# Calculated surface energy and mean nearest-neighbour distance of films that contain zinc

Below are 10 films that contain zinc. For each one the surface energy and mean nearest-neighbour distance were calculated with PET-MAD-S 1.6, using UPET.

| crystal | crystal structure | film | surface energy (J/m²) | mean nearest-neighbour distance (Å) |
|---|---|---|---|---|
| Zn2TeSe(11-20) | P3m1 | 4.1 Å | 0.3 | 2.4311 |
| ZnCdPF(11-20) | P-6m2 | 4.0 Å | 0.4 | 2.2697 |
| Zn5Te4Se(11-20) | R3m | 6.4 Å | 0.4 | 2.5413 |
| Zn3SeS2(11-20) | P3m1 | 5.8 Å | 0.5 | 2.2957 |
| ZnSnAs2(11-20) | P3m1 | 8.4 Å | 0.6 | 2.4910 |
| Mg3ZnIn2(010) | P-62m | 19.9 Å | 0.6 | 2.9543 |
| ZnSnO3(100) | C2/m | 19.0 Å | 0.7 | 1.9563 |
| ZnGa8Pt(010) | C222 | 11.5 Å | 0.8 | 2.5210 |
| LaZn(110) | CsCl type | 10.6 Å | 0.8 | 3.1380 |
| ZnP2(010) | Pna2_1 | 5.1 Å | 0.9 | 2.2289 |

LaZn(110) has the largest mean nearest-neighbour distance in the table, 3.1380 Å. The smallest mean nearest-neighbour distance belongs to ZnSnO3(100), with 1.9563 Å. Is the mean nearest-neighbour distance related to the surface energy here? The table shows no clear link.